Surface energy and work function of films with (100) faces

The table lists the surface energy and work function of 8 films with (100) faces, as calculated with r2SCAN in GPAW 26.7.0.

| crystal | crystal structure | film | surface energy (J/m²) | work function (eV) |
|---|---|---|---|---|
| PdSn(100) | Pnma | 12.3 Å | 1.3 | 4.5 |
| NiAs2(100) | Pnnm | 7.1 Å | 1.4 | 5.0 |
| Al2Cu(100) | I4/mcm | 12.0 Å | 1.5 | 4.5 |
| PtIrSiGe(100) | Pmn2_1 | 10.8 Å | 1.8 | 4.9 |
| NiCu5(100) | C2/m | 7.5 Å | 1.8 | 4.4 |
| OsSb2(100) | Pnnm | 11.9 Å | 2.0 | 4.6 |
| CoP(100) | Pnma | 10.0 Å | 2.1 | 5.2 |
| Ti2PdPtSi2(100) | Pmn2_1 | 5.7 Å | 2.3 | 4.5 |

Among the crystals listed, Ti2PdPtSi2(100) has the highest surface energy, at 2.3 J/m², and PdSn(100) the lowest, at 1.3 J/m². No consistent connection is found here between work function and surface energy.